Calculated band gaps of crystals of space group P3m1

Here we look at 12 crystals of space group P3m1. Their band gaps, given in the table, come from calculations with TASK carried out in GPAW. Before these calculations, the structures were relaxed with PBE+D3(BJ), a different method. The mean atomic mass in the table is not a result of the calculations but follows directly from the formula.

| crystal | band gap (eV) | mean atomic mass (u) |
|---|---|---|
| W4Se7S | 0.987 | 110.0 |
| WMoTeSe3 | 0.782 | 107.4 |
| Ga3InTe4 | 0.925 | 104.3 |
| GaIn3TeSe3 | 1.281 | 97.3 |
| WMoSe3S | 0.729 | 91.5 |
| Mo2TeSe2S | 0.476 | 84.9 |
| WMoSe2S2 | 0.911 | 83.6 |
| Mo4TeSe3S4 | 0.000 | 73.0 |
| Ga8Se7S | 2.007 | 71.4 |
| Ga4Se3S | 2.087 | 68.5 |
| Ge2Sn2SeS7 | 0.240 | 57.2 |
| TiAsCl | 0.887 | 52.7 |

Of all the crystals in the table, Ga4Se3S has the largest band gap, 2.087 eV, and Mo4TeSe3S4 the smallest, 0.000 eV. In this set of crystals, knowing the band gap tells us little about the mean atomic mass. The 4 crystals that contain gallium have a mean band gap of 1.575 eV, while the others average 0.627 eV.